Calculated work function, density of states near the Fermi level and mean nearest-neighbour distance across films with (11-20) faces

Below are calculated work function, density of states near the Fermi level and mean nearest-neighbour distance for 15 films with (11-20) faces. The calculations used PBEsol and ran in VASP 6.6.1.

```
crystal	crystal structure	film	work function (eV)	DOS within 0.2 eV of the Fermi level (states/eV per atom)	mean nearest-neighbour distance (Å)
WSiC2(11-20)	P6_3mc	6.2 Å	4.8	0.4	1.8853
ZrMoN2(11-20)	P-6m2	4.4 Å	3.7	0.8	2.0844
ZrWN2(11-20)	P-6m2	5.5 Å	3.2	0.2	2.0993
TaNbCN(11-20)	R3m	4.7 Å	4.2	0.6	2.1302
Zr2Hf2C3N(11-20)	R-3m	6.5 Å	3.2	0.3	2.1363
AlNiCu2(11-20)	R-3m	7.8 Å	4.5	0.6	2.4287
AlCu(11-20)	WC type	4.1 Å	4.4	0.4	2.4436
CeTiS2(11-20)	R-3m	7.5 Å	3.0	2.2	2.4664
TiTaSi2(11-20)	P-6m2	4.4 Å	3.6	0.9	2.5497
Re(11-20)	hcp	9.6 Å	4.5	0.7	2.5679
BaPdAs(11-20)	P-6m2	8.6 Å	3.3	0.8	2.7120
SrMgCuSb2(11-20)	P3m1	6.7 Å	3.5	0.3	2.7346
Hf3Rh2Sn5(11-20)	–	8 Å, Rh at the surface	4.3	0.6	2.7647
Sr5Al3Ga5Cd2(11-20)	–	11 Å, Cd at the surface	3.7	0.7	2.8209
Zr3Hf2(11-20)	–	8 Å, Hf at the surface	3.2	1.2	2.9957
```

The work function ranges from 3.0 eV for CeTiS2(11-20) up to 4.8 eV for WSiC2(11-20). Knowing the work function of a crystal in this table tells you little about its density of states near the Fermi level. 4 crystals in the table contain zirconium. Their mean work function is 3.3 eV. For the rest, it is 4.0 eV.